## Calculated work function and density of states near the Fermi level of films with (0001) faces

This table gives calculated values of the work function and density of states near the Fermi level for 6 films with (0001) faces. The calculations were carried out with r2SCAN+D3(BJ) in GPAW. The crystal structures were relaxed beforehand with a different method, PBE.

| crystal | crystal structure | film | work function (eV) | DOS within 0.2 eV of the Fermi level (states/eV per atom) |
|---|---|---|---|---|
| Cs(0001) | hcp | 17.6 Å | 2.042 | 1.2 |
| Rb(0001) | – | 8 Å, Rb at the surface | 2.287 | 0.7 |
| K(0001) | – | 8 Å, K at the surface | 2.467 | 0.7 |
| Na(0001) | – | 8 Å, Na at the surface | 2.678 | 0.8 |
| LiMg2(0001) | P6_3/mmc | 22.7 Å | 3.922 | 0.4 |
| Sn(0001) | P6_3/mmc | 15.4 Å, H-capped | 4.599 | 0.0 |

A higher density of states near the Fermi level usually goes together with a smaller work function in this table. The comparison of Na(0001) with Rb(0001) runs against this pattern. Although Na(0001) has a higher density of states near the Fermi level (0.8 states/eV per atom versus 0.7 states/eV per atom), its work function of 2.678 eV is larger than that of Rb(0001) (2.287 eV). The highest density of states near the Fermi level in the table belongs to Cs(0001) (1.2 states/eV per atom), while Sn(0001) has the lowest (0.0 states/eV per atom).